The table below lists the lattice parameter a and density of 8 crystals of space group P-42m that contain phosphorus. All values were calculated with PBE in Quantum ESPRESSO 7.5.

| crystal | a (Å) | density (g/cm³) |
|---|---|---|
| AlGaIn2P4 | 5.718 | 3.97 |
| BaNaGaIn2P4 | 6.499 | 3.77 |
| Al2GaInP4 | 5.624 | 3.40 |
| Y4P2Se2S | 6.558 | 3.58 |
| Ga4SbAs2P | 5.803 | 4.95 |
| Ga4Sb2AsP | 5.912 | 5.03 |
| In4Sb2AsP | 6.351 | 5.22 |
| Y4P2SeS2 | 6.499 | 3.41 |

The lattice parameter a ranged from 5.624 Å for Al2GaInP4 to 6.558 Å for Y4P2Se2S. Within this set of crystals, the lattice parameter a and the density showed no clear connection.

The calculations gave no indication of whether every crystal considered could be synthesized. Some were known only as hypothetical structures.